I ran 7 crystals of three elements through VASP 6.6.1 at the G0W0@PBE level. The table gives their minimum direct gaps. Before these runs, the structures were relaxed with a different method, PBEsol. The mean atomic mass only depends on the formula. It isn't one of the calculated values.

| crystal | mean atomic mass (u) | minimum direct gap (eV) |
|---|---|---|
| Ga4As3P (Pm) | 66.83 | 1.5 |
| ZrTiO4 (P-4m2) | 33.85 | 4.0 |
| BaLiP (P-62m) | 58.41 | 1.4 |
| Rb4Br3Cl (Im-3m) | 77.13 | 6.8 |
| NaLi2Sb (Heusler) | 39.66 | 2.7 |
| SrLiP (P-62m) | 41.84 | 2.2 |
| Y3AlN4 (P3m1) | 43.72 | 2.9 |

BaLiP has the smallest minimum direct gap here, 1.4 eV. At the other end is Rb4Br3Cl, with 6.8 eV. In this set, minimum direct gap and mean atomic mass look unrelated. Of these crystals, 3 contain phosphorus. Their mean minimum direct gap is 1.7 eV, against 4.1 eV for the rest.